For each of 14 point defects in crystals that contain silicon, the maximum shift of a host atom and defect formation energy were calculated with r2SCAN, using VASP, and are entered in the table.

| crystal | crystal structure | defect | max. shift of a host atom (Å) | defect formation energy (eV) |
|---|---|---|---|---|
| PdPt7Si7Ge | Pm | Si vacancy (site 4 of 5), cell of 31 atoms | 0.1 | 0.7 |
| Si5GeSn2 | P-42m | Si interstitial, cell of 33 atoms | 0.1 | 3.9 |
| Si3Ge | P3m1 | Si-on-Ge antisite, cell of 36 atoms | 0.0 | -0.1 |
| Co3NiSi8 | Pm-3m | Si-on-Co antisite, cell of 24 atoms | 0.1 | 3.1 |
| W3Si5Ge | Fmm2 | Si vacancy (next to 3 Ge, 2 Si and 5 W), cell of 26 atoms | 0.2 | 2.1 |
| TiSiC2 | P3m1 | Si-on-Ti antisite (site 2 of 2), cell of 32 atoms | 0.1 | 0.5 |
| Si3Sn | R3m | Cu interstitial, cell of 29 atoms | 0.0 | 1.5 |
| MoSi2C3 | P3m1 | Mo vacancy (site 1 of 2), cell of 47 atoms | 0.2 | 2.8 |
| Ca3LaSi8 | P-4m2 | Ca vacancy (site 2 of 2), cell of 23 atoms | 0.1 | 3.2 |
| Ni3PdRu4Si4 | Pm | Ru vacancy (site 1 of 4), cell of 23 atoms | 0.3 | 1.2 |
| Li2Si | R-3m | Si vacancy, cell of 23 atoms | 0.6 | 1.2 |
| Ti3TaSi4 | Pmmm | N interstitial, cell of 33 atoms | 0.3 | 0.5 |
| Si | P6_3/mmc | Si vacancy, cell of 35 atoms | 0.2 | 3.8 |
| WSiC2 | P3m1 | Si-on-C antisite (next to 4 Si), cell of 32 atoms | 0.6 | 3.5 |

No clear trend links the defect formation energy to the maximum shift of a host atom here.

Each defect is neutral, and its energy assumes atoms are exchanged with the pure elements.